Overview of the calculated maximum atomic spin moments of crystals of space group Cm that contain oxygen

For 12 crystals of space group Cm that contain oxygen, the maximum atomic spin moments were calculated with PBE using SIESTA, and the results are given in the table. It should be kept in mind that the mean atomic mass follows from the formula and is not a calculated result.

| crystal | mean atomic mass (u) | max. spin moment of an atom (μB) |
|---|---|---|
| MnSnSbAsO8 | 41.53 | 4.345 |
| HfTiNbVO8 | 41.52 | 1.725 |
| MnCoSO | 40.48 | 4.232 |
| Zn5CoO6 | 40.15 | 2.603 |
| MnZn5O6 | 39.82 | 4.470 |
| MnFeSO | 39.71 | 4.316 |
| ZnCoO2 | 39.08 | 2.394 |
| HfTiV2O8 | 38.02 | 1.049 |
| MgCoO2 | 28.81 | 2.422 |
| TiV3O8 | 27.39 | 1.085 |
| TiVO4 | 27.13 | 1.153 |
| MnH4BrClO2 | 22.92 | 4.557 |

For the crystals considered here, mean atomic mass and maximum atomic spin moment vary largely independently of each other. Values of the maximum atomic spin moment range from 1.049 μB for HfTiV2O8 to 4.557 μB for MnH4BrClO2.

These calculations leave open whether every crystal listed can actually be prepared. Some of them exist only on paper.